The density of states near the Fermi level, surface energy, mean nearest-neighbour distance and work function of 7 films that contain aluminium were calculated with the unnamed code at the r2SCAN level and are collected in the table.

| crystal | crystal structure | film | DOS within 0.2 eV of the Fermi level (states/eV per atom) | surface energy (J/m²) | mean nearest-neighbour distance (Å) | work function (eV) |
|---|---|---|---|---|---|---|
| AlWO4(010) | P2_1/c | 4.5 Å | 0.2 | 1.1 | 1.81 | 4.7 |
| AlCu(100) | C2/m | 15.9 Å | 0.2 | 1.7 | 2.44 | 4.0 |
| Al3NiRu(100) | I4mm | 10.7 Å | 0.4 | 2.5 | 2.47 | 4.0 |
| Al5Ag(001) | P2/m | 6.9 Å | 0.5 | 0.9 | 2.83 | 4.1 |
| Hf2AlN(10-10) | P6_3/mmc | 13.7 Å | 0.5 | 2.6 | 2.38 | 3.9 |
| Zr2Al(101) | I4/mcm | 4.2 Å | 1.2 | 1.8 | 2.85 | 3.7 |
| Th2Al(101) | I4/mcm | 6.7 Å | 1.3 | 1.3 | 3.05 | 3.1 |

Th2Al(101) has the largest mean nearest-neighbour distance in the table (3.05 Å), and AlWO4(010) the smallest mean nearest-neighbour distance (1.81 Å). Crystals with a higher density of states near the Fermi level tend to have a larger mean nearest-neighbour distance as well. One exception is Hf2AlN(10-10), whose density of states near the Fermi level of 0.5 states/eV per atom is higher than the 0.4 states/eV per atom of Al3NiRu(100), whilst its mean nearest-neighbour distance, 2.38 Å, is smaller than 2.47 Å.